Band gaps for a set of crystals of three elements

Here are calculated values for 11 crystals of three elements, covering band gaps, obtained with SCAN using VASP. The crystal structures were relaxed beforehand with rev-vdW-DF2. The mean atomic mass in the table is not a calculated result but follows directly from the formula.

| crystal | structure | mean atomic mass (u) | band gap (eV) |
|---|---|---|---|
| PbSb2Te4 | R-3m | 137.3 | 0.19 |
| TaWS4 | P-6m2 | 82.2 | 0.00 |
| Ge2SeS | Pmc2_1 | 64.1 | 1.05 |
| CrSBr | Pmmn | 54.7 | 1.30 |
| ZnPtO2 | P4/nmm | 73.1 | 1.13 |
| Al4GeC2 | R3m | 29.2 | 0.00 |
| TiSnTe4 | P2/m | 112.8 | 0.00 |
| NbWO4 | P-3m1 | 56.8 | 0.00 |
| NbWS4 | P-3m1 | 67.5 | 0.00 |
| GeSnO2 | P2_1/m | 55.8 | 1.38 |
| W3MoTe8 | Imm2 | 139.0 | 0.83 |

For the 4 crystals that contain tungsten, the mean band gap is 0.21 eV. The rest of the table averages 0.72 eV. In this table the band gap and the mean atomic mass show no clear relation to each other.